## A look at the shear modulus, volume per atom, formation energy and effective electron mass of crystals that contain chlorine

For this comparison I took 12 crystals that contain chlorine and calculated their shear modulus, volume per atom, formation energy and effective electron mass with PBE, using VASP 6.6.1.

| crystal | shear modulus (GPa) | volume per atom (Å³) | formation energy (eV/atom) | electron mass (mₑ) |
|---|---|---|---|---|
| Cs2GaAgCl6 (P-3m1) | 4.13 | 31.972 | -1.39 | 0.73 |
| Cs2Rb2BrCl3 (P4mm) | 6.90 | 35.905 | -1.89 | 0.36 |
| CsNaCl2 (R-3m) | 7.55 | 32.387 | -1.85 | 0.41 |
| CsRbInAgCl6 (F-43m) | 8.78 | 29.785 | -1.40 | 0.27 |
| Na4I3Cl (Pm-3m) | 9.36 | 32.352 | -1.45 | 0.31 |
| CsPbCl3 (cubic perovskite) | 9.38 | 37.352 | -1.56 | 0.28 |
| Na3Ag2Cl5 (C2/m) | 10.16 | 22.591 | -1.28 | 0.37 |
| CuCl (zinc blende) | 10.57 | 19.969 | -0.41 | 0.22 |
| Li4ZnCdCl8 (F-43m) | 11.39 | 21.339 | -1.53 | 0.42 |
| KCdCl3 (cubic perovskite) | 12.49 | 29.049 | -1.43 | 0.25 |
| Na2Li4CdCl8 (I4/mmm) | 12.69 | 21.129 | -1.67 | 0.51 |
| BaSrCl2F2 (Imma) | 18.56 | 22.286 | -3.27 | 0.59 |

Crystals with a higher shear modulus mostly turn out to have a smaller volume per atom. The rule does not hold for CsPbCl3 compared with Cs2GaAgCl6. Its shear modulus is higher (9.38 GPa versus 4.13 GPa), but its volume per atom is larger (37.352 Å³ versus 31.972 Å³). A second exception involves BaSrCl2F2 and CuCl: BaSrCl2F2 has the higher shear modulus (18.56 GPa against 10.57 GPa), yet its volume per atom of 22.286 Å³ is larger than the 19.969 Å³ of CuCl.